## Mean nearest-neighbour distance, effective hole mass and transverse speed of sound of crystals that contain tin

The mean nearest-neighbour distance, effective hole mass and transverse speed of sound of 14 crystals that contain tin were calculated with PBEsol in VASP and are gathered in the table that follows.

| crystal | structure | mean nearest-neighbour distance (Å) | hole mass (mₑ) | transverse speed of sound (km/s) |
|---|---|---|---|---|
| HfSiSn2O8 | Cmm2 | 1.9089 | 1.647 | 3.9 |
| HfGe2SnO8 | Cmm2 | 1.9304 | 1.634 | 3.9 |
| TiSnS4 | I-4 | 2.2877 | 0.773 | 1.8 |
| Si2SnC3 | P6_3mc | 1.9181 | 0.563 | 5.3 |
| SrCaSn2O6 | Fm-3m | 2.1895 | 0.978 | 4.0 |
| SnO2 | I4_1/amd | 2.0648 | 3.342 | 2.9 |
| TiSiSn2O8 | P-1 | 1.8746 | 1.640 | 4.4 |
| Ti2GeSnO8 | P-1 | 1.9292 | 1.865 | 4.5 |
| Zr3HfNi4Sn4 | P-43m | 2.6209 | 0.604 | 3.1 |
| Mg2SiSnAs4 | I-4 | 2.4574 | 0.219 | 2.4 |
| ZrHf3Ni4Sn4 | P-43m | 2.6134 | 0.570 | 2.9 |
| Zr3SnO8 | R-3 | 2.0840 | 3.096 | 3.9 |
| Si2SnC3 | Cmc2_1 | 1.9334 | 0.630 | 5.4 |
| HfGeSn2O8 | Pmmm | 2.0042 | 1.747 | 3.6 |

Crystals with a higher transverse speed of sound tend to have a smaller mean nearest-neighbour distance, though the trend is not strict. Compare Si2SnC3 (Cmc2_1) with HfSiSn2O8. The former has the higher transverse speed of sound, 5.4 km/s against 3.9 km/s, but its mean nearest-neighbour distance is larger, 1.9334 Å against 1.9089 Å. The calculations leave open whether all of these crystals can be prepared, and some of them exist only as computed structures.